Calculated density and elastic constant C11 for crystals that contain molybdenum

In this section we look at 6 crystals that contain molybdenum, whose density and elastic constant C11 were calculated with PBE+D3(BJ) in GPAW and are given in the table below.

| crystal | density (g/cm³) | C11 (GPa) |
|---|---|---|
| WMo3S8 (P-6m2) | 5.827 | 237 |
| MoSeS (P-3m1) | 6.211 | 207 |
| MoTeS (P6_3mc) | 7.014 | 181 |
| WMoSe2S2 (P-6m2) | 7.514 | 219 |
| MoTeSe (P-6m2) | 7.708 | 161 |
| MoTeSe (P6_3mc) | 7.725 | 159 |

- Of the crystals in the table, MoTeSe (P6_3mc) has the highest density, 7.725 g/cm³, and WMo3S8 the lowest, 5.827 g/cm³.
- We can see a general tendency here: where the elastic constant C11 is higher, the density is mostly lower.
- WMoSe2S2 is one case that doesn't fit. Its elastic constant C11 of 219 GPa is higher than the 207 GPa of MoSeS. Its density of 7.514 g/cm³ is higher than the 6.211 g/cm³ of MoSeS.
- Among the crystals, 3 contain tellurium. Their density averages 7.482 g/cm³, and that of the others averages 6.517 g/cm³.